For 15 oxygen interstitials, defect formation energy and maximum shift of a host atom were calculated with MACE-MPA-0 using MACE 0.3.16. The results are given below.

| crystal | crystal structure | defect | defect formation energy (eV) | max. shift of a host atom (Å) |
|---|---|---|---|---|
| Ti2C | Fd-3m | O interstitial, cell of 25 atoms | −5.86 | 0.04 |
| ScAl3In2N6 | P3m1 | O interstitial, cell of 37 atoms | −1.10 | 0.60 |
| Nb2N | P-31m | O interstitial, cell of 28 atoms | −1.97 | 0.06 |
| TiSi | Pnma | O interstitial, cell of 33 atoms | −1.74 | 0.21 |
| GeSiC2 | P6_3mc | O interstitial, cell of 33 atoms | 1.16 | 0.50 |
| Hf8N5 | P-4m2 | O interstitial, cell of 27 atoms | −4.95 | 0.03 |
| Zr2Hf2C3N | R-3m | O interstitial, cell of 33 atoms | 0.23 | 0.16 |
| Si3N4 | P6_3/m | O interstitial, cell of 29 atoms | 2.09 | 0.21 |
| ScInN2 | P3m1 | O interstitial, cell of 37 atoms | 0.13 | 0.73 |
| ZnSiN2 | R3m | O interstitial, cell of 29 atoms | −0.76 | 0.50 |
| ZrHf5N6 | P2/m | O interstitial, cell of 25 atoms | −0.71 | 0.25 |
| Mg14HfSn | Amm2 | O interstitial, cell of 33 atoms | −4.86 | 0.07 |
| Al3InO6 | R3 | O interstitial, cell of 41 atoms | 2.61 | 0.71 |
| AlBN2 | P3m1 | O interstitial, −1.6% biaxial strain in the (0001) plane, cell of 37 atoms | 0.50 | 0.63 |
| ZnAg3 | P6_3/mmc | O interstitial, cell of 25 atoms | −0.62 | 0.29 |

Defect formation energy ranges from −5.86 eV for the O interstitial in Ti2C to 2.61 eV for the O interstitial in Al3InO6. In general, where the maximum shift of a host atom is larger, the defect formation energy is higher too. The O interstitial in ScAl3In2N6 and the O interstitial in Si3N4 deviate from this tendency. The O interstitial in ScAl3In2N6 has the larger maximum shift of a host atom of the two (0.60 Å against 0.21 Å), yet its defect formation energy is lower than that of the O interstitial in Si3N4 (−1.10 eV against 2.09 eV). The comparison of the O interstitial in ZnSiN2 with the O interstitial in Zr2Hf2C3N gives a further deviation. Although the maximum shift of a host atom of the O interstitial in ZnSiN2 is larger (0.50 Å against 0.16 Å), the defect formation energy of the O interstitial in ZnSiN2 is lower (−0.76 eV against 0.23 eV).